Outward shift of the neighbours and maximum gap near the Fermi level of point defects in crystals that contain oxygen

Below you'll find outward shift of the neighbours and maximum gap near the Fermi level of 7 point defects in crystals that contain oxygen, as calculated with rev-vdW-DF2 in Quantum ESPRESSO 7.5.

| crystal | crystal structure | defect | mean outward shift of neighbours (Å) | max. gap near the Fermi level (eV) |
|---|---|---|---|---|
| WMoO6 | Amm2 | W-on-Mo antisite, cell of 32 atoms | 0.0 | 0.32 |
| Sr2Pb2SO3 | Fmm2 | S vacancy, cell of 31 atoms | −0.2 | 0.39 |
| PbO | P4/nmm | O vacancy, cell of 31 atoms | −0.1 | 0.42 |
| MgPbO2 | P4mm | Pb vacancy (site 1 of 3), cell of 23 atoms | 0.6 | 0.72 |
| SiGeO4 | P-4m2 | O vacancy (next to 2 Ge), cell of 23 atoms | −0.2 | 1.47 |
| CdH2O2 | P-3m1 | O vacancy, cell of 29 atoms | −1.2 | 2.32 |
| AlHO2 | Cmc2_1 | O vacancy (4-fold site), cell of 31 atoms | 0.0 | 3.33 |

The O vacancy in AlHO2 has the largest maximum gap near the Fermi level here (3.33 eV), and the W-on-Mo antisite in WMoO6 the smallest (0.32 eV). Outward shift of the neighbours and maximum gap near the Fermi level show no clear relation here. The 3 crystals that contain lead have a mean maximum gap near the Fermi level of 0.51 eV, the others one of 1.86 eV.